Calculated mean nearest-neighbour distance and formation energy for crystals of space group Immm

The table below lists mean nearest-neighbour distance and formation energy for 10 crystals of space group Immm. All values were calculated with PET-OMat-S in UPET 0.3.1.

| crystal | mean nearest-neighbour distance (Å) | formation energy (eV/atom) |
|---|---|---|
| InPS3 | 2.279 | -0.27 |
| Ge3SeS2 | 2.726 | -0.20 |
| Pt2Mo | 2.750 | -0.38 |
| ZrTaGe2 | 2.690 | -0.33 |
| VW3Si8 | 2.586 | -0.36 |
| ZnPb2Se3 | 2.831 | -0.47 |
| GaIn2As2P | 2.694 | 0.01 |
| PtRu2 | 2.661 | 0.02 |
| CoIr2Si6 | 2.368 | -0.47 |
| NiIr2Si6 | 2.392 | -0.46 |

Mean nearest-neighbour distance and formation energy don't seem to be related here in any clear way. ZrTaGe2 and GaIn2As2P have nearly the same mean nearest-neighbour distance, 2.690 Å and 2.694 Å. Their formation energy differs clearly, -0.33 eV/atom against 0.01 eV/atom. The 3 crystals that contain silicon have a mean formation energy of -0.43 eV/atom. The others average -0.23 eV/atom.